### Table of minimum direct gaps for crystals of space group P-4m2

The table below gives the minimum direct gaps of 10 crystals of space group P-4m2, calculated with PBEsol in FLEUR MaX-R8.1. Unlike the other columns, the mean atomic mass is taken from the formula rather than from the calculations.

```
crystal,minimum direct gap (eV),mean atomic mass (u)
CdPbSe2,1.056,119
ZrHfSe4,0.248,98
LiIn3P2Te2,0.695,84
AlGa2InAs4,0.368,73
Al4Sb3As,0.836,69
ZrHfS4,0.752,66
AlIn3P4,1.067,62
YTaO4,2.845,56
ZrHfO4,4.317,56
Al2AsP,1.338,40
```

The minimum direct gap ranges from 0.248 eV for ZrHfSe4 to 4.317 eV for ZrHfO4. Crystals with a larger minimum direct gap tend, on the whole, to have a lower mean atomic mass. An exception can be seen in CdPbSe2, whose minimum direct gap (1.056 eV) is larger than that of AlGa2InAs4 (0.368 eV), while its mean atomic mass (119 u) is higher than that of AlGa2InAs4 (73 u). The series ZrHfO4 4.317 eV, ZrHfS4 0.752 eV, ZrHfSe4 0.248 eV varies a single element down its group, and the minimum direct gap drops with each step. Although the minimum direct gap of CdPbSe2 and that of AlIn3P4 are almost equal, at 1.056 eV and 1.067 eV, their mean atomic mass differs clearly: 119 u against 62 u.